**Computed substitution energy and change in volume per atom for a set of germanium-doped crystals**

For each of 11 germanium-doped crystals, the workflow calculated the substitution energy and change in volume per atom with PET-OMat-S+D3(BJ), using UPET. The results are collected in the following table.

```
crystal	crystal structure	defect	substitution energy (eV)	change in volume (%)
GaIn4AsP4	R3m	Ge-doped, cell of 30 atoms	1.3	0.9
AlN	P6_3/mmc	Ge-doped, cell of 32 atoms	4.3	0.8
Ga6SbAs5	R3	Ge-doped, cell of 24 atoms	1.1	0.8
Al3InAs4	P-43m	Ge-doped, cell of 32 atoms	1.3	0.3
OsAs2	Pnnm	Ge-doped, cell of 24 atoms	0.5	0.2
Al3Tl3TeSe5	Cm	Ge-doped, cell of 36 atoms	1.1	0.0
GaInTeSe	P3m1	Ge-doped, cell of 32 atoms	0.9	0.0
Ga2SeS	P-6m2	Ge-doped, cell of 32 atoms	1.0	-0.3
In2S3	R-3c	Ge-doped, cell of 30 atoms	1.3	-0.9
BiSbS2I2	Pmc2_1	Ge-doped, cell of 24 atoms	0.6	-1.6
ScAlGa2N4	P-42m	Ge-doped, cell of 32 atoms	2.3	-1.8
```

Of the crystals in the table, Ge-doped GaIn4AsP4 has the largest change in volume per atom, at 0.9 %, and Ge-doped ScAlGa2N4 the smallest change in volume per atom, at −1.8 %. Within this set of crystals, the change in volume per atom does not depend on the substitution energy in any evident manner. A mean change in volume per atom of 0.6 % is found for the 4 crystals that contain arsenic, and one of −0.5 % for the remaining crystals. All defects are treated as neutral, with energies given for atoms exchanged with the pure elements.